Calculations with LDA, performed in GPAW, provide the maximum zone-centre phonon frequency without LO shift, density of states near the Fermi level and volume per atom of the 12 crystals of two elements shown below.

```
crystal,"max. phonon at Γ, no LO shift (cm⁻¹)",DOS within 0.2 eV of the Fermi level (states/eV per atom),volume per atom (Å³)
Ge3Sn (P3m1),276.4,0.175,24.895
NaAu2 (cubic Laves),225.9,0.223,19.412
MgB2 (P6/mmm),711.3,0.230,9.188
YGa2 (P6/mmm),282.1,0.436,19.645
YCu5 (P6/mmm),295.2,0.518,13.823
RuO2 (rutile),730.9,0.560,9.903
CoSb (NiAs type),289.5,0.601,15.731
V2N (I4_1/amd),709.6,0.864,10.191
ReW (CsCl type),81.8,0.864,14.853
VPd (P4/mmm),245.2,0.901,13.279
VN (zinc blende),558.3,0.951,10.260
MgPd3 (Cu3Au type),273.1,0.976,14.442
```

Among these crystals, RuO2 shows the highest maximum zone-centre phonon frequency without LO shift (730.9 cm⁻¹), while ReW shows the lowest (81.8 cm⁻¹). Across the table, the maximum zone-centre phonon frequency without LO shift is usually lower where the volume per atom is larger. The tendency does not hold for Ge3Sn and ReW: Ge3Sn has the larger volume per atom of the two, 24.895 Å³ against 14.853 Å³, but its maximum zone-centre phonon frequency without LO shift, 276.4 cm⁻¹, is higher than that of ReW, 81.8 cm⁻¹. In most cases, LDA slightly underestimates volumes and therefore slightly overestimates densities.